Calculated elastic constant C33 and Debye temperature for crystals of space group P3m1

The table covers 15 crystals of space group P3m1. Its columns give the elastic constant C33 and Debye temperature, computed with MACE-MPA-0 in MACE.

| crystal | C33 (GPa) | elastic Debye temperature (K) |
|---|---|---|
| NbVN | 390.2 | 375.86 |
| Hf2Nb3VN6 | 329.6 | 461.12 |
| ScAl2GaN4 | 270.7 | 623.80 |
| AlCuRh | 265.5 | 369.74 |
| Al2GaB3P6 | 220.7 | 493.63 |
| AlCuAg | 182.4 | 292.69 |
| ZnBeCdS3 | 144.9 | 315.83 |
| AlGa2As2P | 141.1 | 353.71 |
| Al2Ga6SbAs7 | 136.4 | 291.16 |
| Al2Ga4As5N | 134.2 | 292.01 |
| Al7Si7Ge2 | 132.9 | 269.74 |
| AlIn5As2P4 | 118.2 | 272.26 |
| Zn3HgTe2S2 | 87.6 | 156.79 |
| Mg6TeSe4S | 69.3 | 253.29 |
| CdHg2Se3 | 64.8 | 147.85 |

Crystals with a higher Debye temperature tend to have a higher elastic constant C33 as well. The rule is not strict. ScAl2GaN4 and NbVN break the pattern. With 623.80 K against 375.86 K, ScAl2GaN4 has the higher Debye temperature. Its elastic constant C33 of 270.7 GPa is lower than the 390.2 GPa of NbVN. AlGa2As2P and AlCuAg also break the pattern. AlGa2As2P has the higher Debye temperature, at 353.71 K against 292.69 K. Yet its elastic constant C33 is lower: 141.1 GPa against 182.4 GPa.